Mean nearest-neighbour distance and density for a set of crystals of space group Pm

The values below are calculated, not measured. They give the mean nearest-neighbour distance and density of 9 crystals of space group Pm, from PBEsol runs in VASP. The mean atomic mass comes from the formula alone, not from the calculations.

```
crystal       mean atomic mass (u)  mean nearest-neighbour distance (Å)  density (g/cm³)
YGaIn2N4                     55.54                                 2.07            6.201
AlIn7Sb2N6                   72.39                                 2.17            6.344
VNi2Ir3SiGe2                102.04                                 2.36           12.694
Ni2PdPtSi4                   66.40                                 2.32            8.321
InAg9AuBi                   124.30                                 2.87           11.463
ScAl2InN4                    33.72                                 1.94            4.510
Al2GaInAsP3                  50.79                                 2.40            3.810
Ga2AsN                       57.09                                 2.11            5.740
CuSbTe2O8                    47.37                                 1.91            4.845
```

As a rule, the mean nearest-neighbour distance is larger where the mean atomic mass is higher. The rule does not always hold. Compare AlIn7Sb2N6 and Al2GaInAsP3: mean atomic mass 72.39 u and 50.79 u, mean nearest-neighbour distance 2.17 Å and 2.40 Å. Here the crystal with the higher mean atomic mass has the smaller mean nearest-neighbour distance, against the trend. Of all crystals here, InAg9AuBi has the largest mean nearest-neighbour distance. Its value is 2.87 Å. The smallest mean nearest-neighbour distance belongs to CuSbTe2O8, with 1.91 Å.